**Computed density of states near the Fermi level and degree of spin polarisation near the Fermi level for a set of crystals that contain potassium**

Calculated density of states near the Fermi level and degree of spin polarisation near the Fermi level are given below for 8 crystals that contain potassium. All values were obtained with PBEsol using the unnamed code.

```
crystal            DOS within 0.2 eV of the Fermi level (states/eV per atom)  degree of spin polarisation (%)
K2IrF6 (P-3m1)                                                           0.8                            97.83
K2RhF6 (P-3m1)                                                           0.8                            97.68
K2MnCoF6 (P4/mmm)                                                        0.5                            72.41
KFe2As2 (I4/mmm)                                                         0.8                            64.72
KLaCrO3 (Imm2)                                                           0.4                            60.40
KMnRuAs2 (I-4m2)                                                         0.5                            47.81
K2TaRuO6 (Fm-3m)                                                         0.4                            22.92
KMnIrAs2 (I-4m2)                                                         0.4                            20.77
```

As a rule, though not always, a higher degree of spin polarisation near the Fermi level comes with a higher density of states near the Fermi level. The tendency does not hold for K2MnCoF6 and KFe2As2. Although K2MnCoF6 has a higher degree of spin polarisation near the Fermi level (72.41 %, against 64.72 % for KFe2As2), its density of states near the Fermi level of 0.5 states/eV per atom is lower than the 0.8 states/eV per atom of KFe2As2. K2IrF6 has the highest degree of spin polarisation near the Fermi level in the table, at 97.83 %, while KMnIrAs2 has the lowest, at 20.77 %.